**Point defects in crystals that contain hafnium: maximum atomic spin moment and maximum gap near the Fermi level**

Here are 12 point defects in crystals that contain hafnium with their maximum atomic spin moment and maximum gap near the Fermi level. The values come from HSE06 calculations run in the unnamed code. Before these calculations, the structures had been relaxed with PBEsol, which is another method.

```json
[
  {"crystal": "HfTiCo2Sb2", "crystal structure": "R3m", "defect": "Co-on-Hf antisite, cell of 24 atoms", "max. spin moment of an atom (μB)": 2.2, "max. gap near the Fermi level (eV)": 0.658},
  {"crystal": "ZrHf2Si3N8", "crystal structure": "P1", "defect": "N vacancy (site 8 of 8), cell of 27 atoms", "max. spin moment of an atom (μB)": 0.1, "max. gap near the Fermi level (eV)": 1.293},
  {"crystal": "HfTi3O8", "crystal structure": "Cm", "defect": "Bi-doped, cell of 36 atoms", "max. spin moment of an atom (μB)": 0.1, "max. gap near the Fermi level (eV)": 1.693},
  {"crystal": "ZrHf2TiO8", "crystal structure": "Pm", "defect": "Hf vacancy (site 1 of 2), cell of 23 atoms", "max. spin moment of an atom (μB)": 0.8, "max. gap near the Fermi level (eV)": 2.154},
  {"crystal": "HfTiPb2O6", "crystal structure": "P4mm", "defect": "Ti vacancy, cell of 39 atoms", "max. spin moment of an atom (μB)": 0.6, "max. gap near the Fermi level (eV)": 2.384},
  {"crystal": "ZrHfO4", "crystal structure": "P-42_1m", "defect": "Zr vacancy, cell of 23 atoms", "max. spin moment of an atom (μB)": 1.1, "max. gap near the Fermi level (eV)": 2.474},
  {"crystal": "Ba2ZrHfO6", "crystal structure": "P4/mmm", "defect": "F interstitial, cell of 31 atoms", "max. spin moment of an atom (μB)": 0.7, "max. gap near the Fermi level (eV)": 2.808},
  {"crystal": "HfTiO4", "crystal structure": "P2_1", "defect": "25% Nb", "max. spin moment of an atom (μB)": 0.6, "max. gap near the Fermi level (eV)": 3.293},
  {"crystal": "ZrHf3O8", "crystal structure": "Pmm2", "defect": "Hf vacancy (site 2 of 2), cell of 23 atoms", "max. spin moment of an atom (μB)": 0.7, "max. gap near the Fermi level (eV)": 3.513},
  {"crystal": "Hf2SiGeO8", "crystal structure": "I-4m2", "defect": "Ta-doped, cell of 48 atoms", "max. spin moment of an atom (μB)": 0.3, "max. gap near the Fermi level (eV)": 4.678},
  {"crystal": "HfGeO4", "crystal structure": "F-43m", "defect": "In-doped, cell of 24 atoms", "max. spin moment of an atom (μB)": 0.3, "max. gap near the Fermi level (eV)": 4.779},
  {"crystal": "HfSiO4", "crystal structure": "P2_1", "defect": "Al-doped, cell of 24 atoms", "max. spin moment of an atom (μB)": 0.2, "max. gap near the Fermi level (eV)": 5.374}
]
```

The mean maximum atomic spin moment is 0.2 μB among the 3 crystals that contain silicon and 0.8 μB among the remaining ones. In this set, knowing the maximum gap near the Fermi level doesn't tell you much about the maximum atomic spin moment.